Table of electron affinity, minimum direct gap and ionisation energy for films with (11-20) faces

Below are 8 films with (11-20) faces. For each, the electron affinity, minimum direct gap and ionisation energy were calculated with r2SCAN+D3(BJ), using VASP 6.6.1. The structures used here come from an earlier relaxation with r2SCAN.

\begin{tabular}{lrrrrr}
\hline
crystal & crystal structure & film & electron affinity (eV) & minimum direct gap (eV) & ionisation energy (eV) \\
\hline
InBSb2(11-20) & P3m1 & 4.0 Å & 4.22 & 0.97 & 5.1 \\
Hg2TeS(11-20) & R3m & 8.8 Å & 4.40 & 1.00 & 5.4 \\
MgGeN2(11-20) & R3m & 9.6 Å & 3.95 & 1.10 & 5.0 \\
MgHgSe2(11-20) & R3m & 10.7 Å & 4.44 & 1.48 & 5.9 \\
In2SbAs(11-20) & R3m & 4.5 Å & 3.61 & 1.80 & 5.2 \\
Mg3HgSe2S2(11-20) & P3m1 & 6.2 Å & 3.66 & 2.48 & 6.1 \\
Li2HCl(11-20) & R-3m & 8.3 Å & 1.35 & 4.15 & 5.5 \\
CsSbF6(11-20) & R-3 & 7.6 Å & 3.64 & 6.42 & 10.0 \\
\hline
\end{tabular}

The ionisation energy and the minimum direct gap tend to rise together. Where the ionisation energy is higher, the minimum direct gap is mostly larger too. Not every pair follows this. InBSb2(11-20) has an ionisation energy of 5.1 eV, and MgGeN2(11-20) one of 5.0 eV. The minimum direct gap of InBSb2(11-20) is smaller, however, at 0.97 eV compared with 1.10 eV. In ionisation energy, Hg2TeS(11-20) and Li2HCl(11-20) are nearly alike, at 5.4 eV and 5.5 eV. In minimum direct gap they differ clearly, at 1.00 eV and 4.15 eV.